## On the density of states near the Fermi level, elastic constant C12 and density of crystals of two elements

The following table gathers calculated density of states near the Fermi level, elastic constant C12 and density for 7 crystals of two elements. The calculations were performed in VASP 6.6.1 at the vdW-DF-cx level. The column giving the mean atomic mass is derived from the formula, not from the calculations.

| crystal | structure | mean atomic mass (u) | DOS within 0.2 eV of the Fermi level (states/eV per atom) | C12 (GPa) | density (g/cm³) |
|---|---|---|---|---|---|
| ZrRu | CsCl type | 96 | 0.3 | 120.47 | 9.41 |
| NbC | rock salt | 52 | 0.4 | 125.91 | 7.73 |
| LaIn3 | Cu3Au type | 121 | 0.5 | 38.89 | 7.65 |
| VC | rock salt | 31 | 0.6 | 137.17 | 5.91 |
| BaAl2 | cubic Laves | 64 | 0.6 | 24.26 | 4.25 |
| LaAl2 | cubic Laves | 64 | 0.6 | 33.78 | 4.84 |
| CoO | rock salt | 37 | 2.0 | 134.20 | 6.90 |

A higher elastic constant C12 tends to go with a lower mean atomic mass in this table. Compare LaIn3 with BaAl2. With 38.89 GPa against 24.26 GPa, LaIn3 has a higher elastic constant C12, yet its mean atomic mass of 121 u is higher than the 64 u of BaAl2. Those crystals that have the rock-salt structure, 3 in number, average 132.43 GPa in elastic constant C12, whereas the rest average 54.35 GPa. Of the crystals in the table, VC has the highest elastic constant C12, at 137.17 GPa, and BaAl2 the lowest, at 24.26 GPa.